Calculations with HSE06, carried out in the unnamed plane-wave code, provide the shear moduli of the 12 crystals that contain sulfur listed in the table below. The mean atomic mass requires no calculation. It is obtained from the formula of each crystal.

| crystal | mean atomic mass (u) | shear modulus (GPa) |
|---|---|---|
| PbS (rock salt) | 119.63 | 33 |
| CdPb5S6 (C2/m) | 111.73 | 27 |
| CdPbS2 (C2/m) | 95.93 | 27 |
| Mg2Cd2Te3S (Cm) | 86.04 | 15 |
| Cd3PbS4 (Pm-3m) | 84.08 | 34 |
| Cd5PbS6 (C2/m) | 80.13 | 33 |
| ScAgS2 (P3m1) | 54.24 | 23 |
| ZnGaCuS3 (Cm) | 49.14 | 35 |
| ZnS (wurtzite) | 48.72 | 34 |
| BeCu3S4 (P-43m) | 40.99 | 33 |
| MgZnS2 (P3m1) | 38.45 | 26 |
| MgS (wurtzite) | 28.18 | 21 |

No clear connection between the mean atomic mass and the shear modulus can be discerned in these data. Of the crystals in the table, ZnGaCuS3 has the highest shear modulus (35 GPa) and Mg2Cd2Te3S the lowest (15 GPa). The 3 crystals that contain magnesium have a mean shear modulus of 21 GPa, against 31 GPa for the remaining crystals.